Calculated lattice parameter a, band gap, formation energy and density for crystals of space group Pc that contain germanium

Listed below are 9 crystals of space group Pc that contain germanium together with their lattice parameter a, band gap, formation energy and density, each obtained from a PBEsol calculation in VASP 6.6.1.

```
crystal      a (Å)  band gap (eV)  formation energy (eV/atom)  density (g/cm³)
Zn2SiGeP4    6.230          0.962                       -0.25            3.837
HfGeO4       4.835          3.642                       -2.70            8.426
ZrGeO4       4.854          3.547                       -2.64            5.984
Ti2SiGe3     6.052          0.000                       -0.54            6.277
Si6GeSn4C    5.748          0.000                        0.20            4.614
Cd2GeSnAsP3  7.076          0.000                       -0.03            4.951
Zn2GeSnN4    5.335          0.779                       -0.19            6.354
Zn2SiGeAs4   6.504          0.561                       -0.14            5.033
Li2GeSnN2O2  5.175          2.231                       -1.14            4.600
```

On balance, a larger lattice parameter a goes with a smaller band gap in this set. Zn2SiGeP4 and Si6GeSn4C illustrate an exception: the lattice parameter a of Zn2SiGeP4 (6.230 Å) is larger than that of Si6GeSn4C (5.748 Å), but the band gap of Zn2SiGeP4 (0.962 eV) is larger than that of Si6GeSn4C (0.000 eV). Of the crystals listed, Cd2GeSnAsP3 has the largest lattice parameter a, at 7.076 Å, and HfGeO4 the smallest lattice parameter a, at 4.835 Å. The band gaps here, obtained with PBEsol, are likely to be smaller than measured values, as is usual for this method.